# Table of volumes per atom for crystals of three elements

The volumes per atom in this table belong to 9 crystals of three elements and result from calculations with PBE+U in VASP. Unlike the other columns, the mean atomic mass comes from the chemical formula, not from a calculation.

```json
[
  {"crystal": "MgZnTe2", "structure": "P3m1", "mean atomic mass (u)": 86.22, "volume per atom (Å³)": 31.80},
  {"crystal": "Gd2GeAs2", "structure": "Ibam", "mean atomic mass (u)": 107.39, "volume per atom (Å³)": 26.57},
  {"crystal": "Eu3In4Ir4", "structure": "I-43m", "mean atomic mass (u)": 153.09, "volume per atom (Å³)": 25.01},
  {"crystal": "Gd3Cu3Sb4", "structure": "I-43d", "mean atomic mass (u)": 114.94, "volume per atom (Å³)": 22.62},
  {"crystal": "La3MnO6", "structure": "Cmc2_1", "mean atomic mass (u)": 56.77, "volume per atom (Å³)": 16.21},
  {"crystal": "Na5Mn7O16", "structure": "P2/m", "mean atomic mass (u)": 26.98, "volume per atom (Å³)": 11.70},
  {"crystal": "CrIr3O6", "structure": "Cmmm", "mean atomic mass (u)": 72.47, "volume per atom (Å³)": 11.68},
  {"crystal": "GdGaB4", "structure": "Cmmm", "mean atomic mass (u)": 45.04, "volume per atom (Å³)": 10.84},
  {"crystal": "MnSi2O5", "structure": "C2/c", "mean atomic mass (u)": 23.89, "volume per atom (Å³)": 10.08}
]
```

The volume per atom is largest for MgZnTe2, at 31.80 Å³, and smallest for MnSi2O5, at 10.08 Å³. You can see a tendency for the mean atomic mass to be higher where the volume per atom is larger. The tendency breaks for MgZnTe2 and Eu3In4Ir4. With 31.80 Å³ against 25.01 Å³, the volume per atom of MgZnTe2 is larger, yet its mean atomic mass (86.22 u) is lower than that of Eu3In4Ir4 (153.09 u). The 4 crystals that contain oxygen have a mean volume per atom of 12.42 Å³. The others average 23.37 Å³.